Computed net spin moment per atom and volume per atom in crystals of four elements

The following table gives the net spin moment per atom and volume per atom of 12 crystals of four elements. Every value in it was calculated with PBEsol in GPAW 26.7.0.

```
crystal,structure,net moment per atom (μB),volume per atom (Å³)
K4VBiCl12,R-3m,0.02,26.84
MnZn3Te3Se,Amm2,0.62,26.82
Li2MnSnS4,Pc,0.62,21.65
SrMnAuAs2,I-4m2,0.80,21.03
RbKMnF4,I4mm,0.71,17.05
Mn2FeP6C6,P-31m,0.13,16.70
Ca2FeCl2O2,I4/mmm,0.46,15.67
HfTi2NbO8,Cmmm,0.06,11.26
HfTi2MoO8,Cmmm,0.17,11.11
CaCeFe2O6,R32,0.54,10.64
ScFe2RuO6,R3,0.10,10.40
NbVCr2O8,Pmmm,0.50,10.10
```

Knowing the volume per atom of a crystal in this table tells us little about its net spin moment per atom. For K4VBiCl12 and MnZn3Te3Se the volume per atom is nearly the same, 26.84 Å³ and 26.82 Å³, whereas the net spin moment per atom is clearly different, 0.02 μB and 0.62 μB. If I average the volume per atom over the 6 crystals that contain oxygen, I get 11.53 Å³. For the rest the mean is 21.68 Å³. I find the largest volume per atom for K4VBiCl12, at 26.84 Å³, and the smallest for NbVCr2O8, at 10.10 Å³.